## Band gaps of crystals that contain lithium

The band gaps given here for 9 crystals that contain lithium were obtained by calculation, using PBE+D3(BJ) as implemented in CP2K. The geometries were not relaxed with the method used for the values here, but with PBEsol. Please keep in mind that the mean atomic mass follows from the formula alone and did not come out of the calculations.

| crystal | structure | band gap (eV) | mean atomic mass (u) |
|---|---|---|---|
| NaCa6LiN2 | P-6m2 | 0.00 | 29.84 |
| Ba2NaCa4LiN2 | Amm2 | 0.00 | 49.29 |
| SrLi4CS | P-6m2 | 0.27 | 22.78 |
| LiInPI | R3m | 0.69 | 69.91 |
| Li5SbO | F-43m | 0.75 | 24.64 |
| LiGaS2 | P2_1 | 2.39 | 35.20 |
| LiH | rock salt | 3.13 | 3.97 |
| CaLiSiHO4 | P2_1 | 5.04 | 17.51 |
| LiCl | rock salt | 6.54 | 21.20 |

In most cases, a crystal whose mean atomic mass is higher has a band gap that is smaller, although there are exceptions. LiGaS2 and SrLi4CS go against this tendency. The mean atomic mass of LiGaS2 (35.20 u) is higher than that of SrLi4CS (22.78 u), yet its band gap (2.39 eV) is larger than the band gap of SrLi4CS (0.27 eV).